**Density of states near the Fermi level, work function, net spin moment per atom and surface energy across films with (110) faces**

This page collects the calculated density of states near the Fermi level, work function, net spin moment per atom and surface energy of 15 films with (110) faces, obtained with PBE in SIESTA.

```
crystal        crystal structure    film  DOS within 0.2 eV of the Fermi level (states/eV per atom)  work function (eV)  net moment per atom (μB)  surface energy (J/m²)
TiCrN2(110)               P4/mmm   6.3 Å                                                        0.3                3.25                       0.7                    1.2
MnAlCoCu(110)               P4mm   8.3 Å                                                        0.6                4.40                       1.1                    1.8
MnGa(110)                 P4/mmm  15.3 Å                                                        0.6                4.34                       1.4                    1.4
MnNi2Si(110)             Heusler   8.1 Å                                                        0.6                4.35                       1.0                    1.7
Fe3C2(110)                I4/mmm   8.0 Å                                                        0.7                4.74                       0.7                    0.7
Fe2CoPd(110)              P4/mmm   5.8 Å                                                        0.7                4.41                       2.0                    2.2
FeCo2Ge(110)             Heusler   6.1 Å                                                        0.7                4.50                       1.3                    1.9
FePd3(110)                  Pmmm   8.9 Å                                                        0.8                4.80                       1.0                    1.5
MnAl2Ni(110)              P4/mmm   5.9 Å                                                        0.8                4.48                       0.8                    1.9
Fe2PdPt(110)              P4/mmm   5.8 Å                                                        0.9                4.49                       1.8                    2.1
FeCoPd2(110)                Pmmm   8.7 Å                                                        1.0                4.71                       1.4                    1.7
Fe(110)                      bcc   8.0 Å                                                        1.1                4.55                       2.5                    2.7
Co(110)                      fcc   5.0 Å                                                        1.2                3.91                       1.7                    2.9
AlFe(110)              CsCl type   6.0 Å                                                        1.3                4.46                       0.9                    2.1
NiAu(110)                 P4/mmm   4.2 Å                                                        1.7                4.94                       0.3                    1.6
```

Surface energy and net spin moment per atom mostly rise together: a higher surface energy usually means a larger net spin moment per atom. MnAl2Ni(110) and MnGa(110) are an exception. With 1.9 J/m² against 1.4 J/m², MnAl2Ni(110) has the higher surface energy, yet its net spin moment per atom of 0.8 μB is smaller than the 1.4 μB of MnGa(110). The net spin moment per atom ranges from 0.3 μB for NiAu(110) to 2.5 μB for Fe(110). Of the crystals, 3 contain nickel. Their mean net spin moment per atom is 0.7 μB, against 1.4 μB for the others.